The table lists the volume per atom, density and elastic constant C12 of 12 crystals that contain tellurium, calculated with r2SCAN in the unnamed code.

```
crystal      structure  volume per atom (Å³)  density (g/cm³)  C12 (GPa)
Zr12MnNiTe4      P-62m                 21.25             7.46       86.3
Ca2MgTeO6        Fm-3m                 11.80             4.62       76.6
ThAsTe          P4/nmm                 27.67             8.69       53.0
ZnCu2GeTe4       I-42m                 27.20             5.92       42.1
Mg6TeSe5          P3m1                 27.45             3.37       38.3
AgInTe2          I-42d                 34.09             5.82       35.5
Ga2HgTe4         I-42m                 32.41             6.23       35.5
Al2CdTe4         P-42m                 32.91             4.88       35.0
Mg2TeSe            R3m                 29.89             3.54       31.2
HgZnTe2            R3m                 31.91             6.78       30.7
MgZnCdTe3         P3m1                 32.49             4.98       29.4
In2HgTe4         I-42m                 36.04             6.19       25.3
```

The highest elastic constant C12 belongs to Zr12MnNiTe4, at 86.3 GPa. The lowest belongs to In2HgTe4, at 25.3 GPa. Crystals with a larger volume per atom mostly have a lower elastic constant C12. An exception: the volume per atom of AgInTe2 is larger than that of HgZnTe2 (34.09 Å³ against 31.91 Å³), but its elastic constant C12 is higher (35.5 GPa against 30.7 GPa). Average elastic constant C12 of the 3 crystals that contain mercury: 30.5 GPa. Of the others: 47.5 GPa.